Below are 13 point defects in crystals that contain selenium with their distance to the site's neighbours, maximum gap near the Fermi level and change in volume per atom. All values come from PBEsol calculations run in GPAW.

| crystal | crystal structure | defect | mean distance to neighbours (Å) | max. gap near the Fermi level (eV) | change in volume (%) |
|---|---|---|---|---|---|
| Na3BiSe4 | I-43m | Ge-doped, cell of 32 atoms | 2.38 | 1.04 | -2.339 |
| Zn2TeSe | P3m1 | P-doped, cell of 36 atoms | 2.30 | 0.59 | -2.290 |
| MgSc2Se4 | I4_1/amd | S-doped, cell of 28 atoms | 2.55 | 1.01 | -0.894 |
| Zn2SeS | I-42m | 25% P | 2.31 | 1.46 | 0.086 |
| Na3AsSe3 | R3c | Sn-doped, cell of 28 atoms | 2.62 | 1.22 | 0.091 |
| LiGaSe2 | I-42d | Ag-doped, cell of 32 atoms | 2.60 | 1.77 | 0.599 |
| LiGa2CuSe4 | I-4 | Ge-doped, cell of 32 atoms | 2.54 | 0.38 | 1.050 |
| ZnSe | P6_3mc | Al-doped, cell of 36 atoms | 2.43 | 1.09 | 1.249 |
| MgHgTeSe | R3m | 25% In | 2.79 | 0.27 | 1.582 |
| Cd3TeSe2 | P6_3mc | Sb-doped, cell of 36 atoms | 2.81 | 0.37 | 1.685 |
| Cd4Se3S | R3m | Bi-doped, cell of 32 atoms | 2.80 | 0.74 | 1.714 |
| K4TeSe | R-3m | 14.3% I | 3.62 | 1.87 | 2.901 |
| BaGa4Se7 | Pc | I-doped, cell of 24 atoms | 2.82 | 1.08 | 3.867 |

The distance to the site's neighbours is largest for K4TeSe with 14.3% I and smallest for P-doped Zn2TeSe, with values of 3.62 Å and 2.30 Å. There is a general tendency for the distance to the site's neighbours to be larger in crystals where the change in volume per atom is larger.

Compare Al-doped ZnSe and Sn-doped Na3AsSe3: the change in volume per atom of Al-doped ZnSe is larger (1.249 % against 0.091 %), while its distance to the site's neighbours of 2.43 Å is smaller than the 2.62 Å of Sn-doped Na3AsSe3. Averaged over the 3 crystals that contain zinc, the distance to the site's neighbours is 2.35 Å. For the rest it is 2.75 Å.